**Results for point defects in crystals that contain magnesium: defect formation energy, outward shift of the neighbours, gap between filled and empty levels and maximum shift of a host atom**

We look at 11 point defects in crystals that contain magnesium in this table. The defect formation energy, outward shift of the neighbours, gap between filled and empty levels and maximum shift of a host atom were calculated with r2SCAN, using VASP.

```json
[
  {"crystal": "MgZn3O4", "crystal structure": "Amm2", "defect": "Zn-on-Mg antisite, cell of 32 atoms", "defect formation energy (eV)": 2.52, "mean outward shift of neighbours (Å)": 0.0, "gap between filled and empty levels (eV)": 1.554, "max. shift of a host atom (Å)": 0.017},
  {"crystal": "Mg4ZnO5", "crystal structure": "C2/m", "defect": "Zn-on-Mg antisite (site 2 of 2), cell of 30 atoms", "defect formation energy (eV)": 2.96, "mean outward shift of neighbours (Å)": 0.0, "gap between filled and empty levels (eV)": 4.088, "max. shift of a host atom (Å)": 0.033},
  {"crystal": "MgSc2S4", "crystal structure": "spinel", "defect": "Sc-on-Mg antisite, cell of 28 atoms", "defect formation energy (eV)": -0.18, "mean outward shift of neighbours (Å)": 0.0, "gap between filled and empty levels (eV)": 0.000, "max. shift of a host atom (Å)": 0.046},
  {"crystal": "Mg2Ge", "crystal structure": "antifluorite", "defect": "Mg-on-Ge antisite, cell of 24 atoms", "defect formation energy (eV)": 3.75, "mean outward shift of neighbours (Å)": 0.1, "gap between filled and empty levels (eV)": 0.000, "max. shift of a host atom (Å)": 0.070},
  {"crystal": "Mg2Sn3O8", "crystal structure": "P6_3mc", "defect": "O vacancy (next to 3 Sn), cell of 25 atoms", "defect formation energy (eV)": 4.37, "mean outward shift of neighbours (Å)": -0.1, "gap between filled and empty levels (eV)": 1.669, "max. shift of a host atom (Å)": 0.085},
  {"crystal": "MgSb2O6", "crystal structure": "P4_2/mnm", "defect": "Sb-on-Mg antisite, cell of 36 atoms", "defect formation energy (eV)": 7.73, "mean outward shift of neighbours (Å)": 0.1, "gap between filled and empty levels (eV)": 0.000, "max. shift of a host atom (Å)": 0.143},
  {"crystal": "MgZnO2", "crystal structure": "P4/mmm", "defect": "O vacancy (next to 2 Mg and 4 Zn), cell of 31 atoms", "defect formation energy (eV)": 5.33, "mean outward shift of neighbours (Å)": -0.1, "gap between filled and empty levels (eV)": 2.311, "max. shift of a host atom (Å)": 0.146},
  {"crystal": "MgSiAs2", "crystal structure": "I-42d", "defect": "Si-on-Mg antisite, cell of 32 atoms", "defect formation energy (eV)": 3.20, "mean outward shift of neighbours (Å)": -0.1, "gap between filled and empty levels (eV)": 0.000, "max. shift of a host atom (Å)": 0.149},
  {"crystal": "MgGaInO4", "crystal structure": "R3m", "defect": "Mg-on-Ga antisite, cell of 28 atoms", "defect formation energy (eV)": 0.36, "mean outward shift of neighbours (Å)": 0.1, "gap between filled and empty levels (eV)": 0.236, "max. shift of a host atom (Å)": 0.200},
  {"crystal": "MgZn2O3", "crystal structure": "Cmc2_1", "defect": "O vacancy (next to 3 Mg and 1 Zn), cell of 23 atoms", "defect formation energy (eV)": 5.92, "mean outward shift of neighbours (Å)": -0.1, "gap between filled and empty levels (eV)": 1.577, "max. shift of a host atom (Å)": 0.297},
  {"crystal": "MgHgTe2", "crystal structure": "R3m", "defect": "Hg-on-Te antisite (next to 1 Hg and 3 Mg), cell of 28 atoms", "defect formation energy (eV)": 2.30, "mean outward shift of neighbours (Å)": -0.1, "gap between filled and empty levels (eV)": 0.834, "max. shift of a host atom (Å)": 1.854}
]
```

The defect formation energy spans a range from -0.18 eV for the Sc-on-Mg antisite in MgSc2S4 to 7.73 eV for the Sb-on-Mg antisite in MgSb2O6. In this table, the gap between filled and empty levels and the defect formation energy show no clear relation. Compare the Zn-on-Mg antisite in MgZn3O4 with the O vacancy in MgZn2O3. The gap between filled and empty levels is almost equal (1.554 eV and 1.577 eV). The defect formation energy is not: 2.52 eV for the Zn-on-Mg antisite in MgZn3O4, 5.92 eV for the O vacancy in MgZn2O3.

All defects here are neutral, and their energies refer to atoms exchanged with the pure elements.